**Overview of crystals of space group Pmmm with calculated Young's modulus and formation energy**

Below are 11 crystals of space group Pmmm, each with its Young's modulus and formation energy as calculated with PET-OMat-S in UPET.

| crystal | Young's modulus (GPa) | formation energy (eV/atom) |
|---|---|---|
| Cu3Pt3Si2 | 125 | -0.29 |
| Ti4Al7Rh | 162 | -0.49 |
| Y2Sc3AlN6 | 299 | -1.62 |
| Fe7Ni | 183 | 0.01 |
| CoNiMo2 | 269 | 0.01 |
| Ta4Si3Ge | 199 | -0.17 |
| NiRu3 | 382 | 0.13 |
| Hf2TaNbGe4 | 108 | -0.28 |
| FePt2Re | 295 | -0.10 |
| YSc2GaN4 | 261 | -1.37 |
| Fe4Co2AgAu | 129 | 0.15 |

Sorting by formation energy leaves the Young's modulus without a recognizable pattern. Among the 3 crystals that contain nickel, the mean Young's modulus is 278 GPa, against 197 GPa for all other entries. The Young's modulus ranges from 108 GPa for Hf2TaNbGe4 to 382 GPa for NiRu3.